**Volume per atom and density of crystals of two elements from calculation**

We calculated the volume per atom and density of 14 crystals of two elements using EAM as implemented in LAMMPS, and the results are collected in the following table. The mean atomic mass given in the table follows from the composition alone and does not depend on the calculations.

| crystal | structure | volume per atom (Å³) | mean atomic mass (u) | density (g/cm³) |
|---|---|---|---|---|
| PdPt5 | P-6m2 | 15.1 | 180 | 19.8 |
| PdPt3 | Fm-3m | 15.5 | 173 | 18.6 |
| Au2Pd | I4/mmm | 16.2 | 167 | 17.1 |
| WMo | P4/mmm | 15.8 | 140 | 14.7 |
| NiPd | Pmmn | 13.1 | 83 | 10.4 |
| Fe3Pd | Fm-3m | 12.3 | 68 | 9.2 |
| Fe3Pd | R-3m | 12.7 | 68 | 9.0 |
| Fe7Pd | Cmmm | 12.1 | 62 | 8.5 |
| CoCu | P2/m | 11.4 | 61 | 8.9 |
| Co3Cu | I4/mmm | 11.3 | 60 | 8.8 |
| FeCo | R-3m | 11.3 | 57 | 8.4 |
| Al2Pd | antifluorite | 18.5 | 53 | 4.8 |
| AlCu | Fd-3m | 14.4 | 45 | 5.2 |
| Al3Cu | I4/mmm | 15.6 | 36 | 3.8 |

The volume per atom does not follow the mean atomic mass in any evident way across this set.